Results for crystals of space group Pm-3m: longitudinal speed of sound and Young's modulus

Below you will find longitudinal speed of sound and Young's modulus of 9 crystals of space group Pm-3m. The numbers come from PBE calculations run in CP2K. The mean atomic mass in the table is not a calculated result. It follows directly from the formula.

```
crystal,mean atomic mass (u),longitudinal speed of sound (km/s),Young's modulus (GPa)
Pb4Se3S,137.2,3.3,71
Sn3PbTe4,134.2,3.4,66
Na4Br3Cl,45.9,3.6,31
Li3AuO,46.8,3.9,81
Na4BrCl3,34.8,4.2,35
Ge4Te3S,88.2,4.4,99
Sc3PbC,70.8,5.7,183
Hf3TiN4,79.9,6.4,414
Ti4C3N,30.2,10.2,467
```

Sorting by longitudinal speed of sound mostly sorts by Young's modulus as well: crystals with a higher longitudinal speed of sound generally show a higher Young's modulus. The trend breaks for Na4Br3Cl and Pb4Se3S. With 3.6 km/s against 3.3 km/s, the longitudinal speed of sound of Na4Br3Cl is higher, while its Young's modulus of 31 GPa is lower than the 71 GPa of Pb4Se3S. The Young's modulus is highest for Ti4C3N, at 467 GPa, and lowest for Na4Br3Cl, at 31 GPa.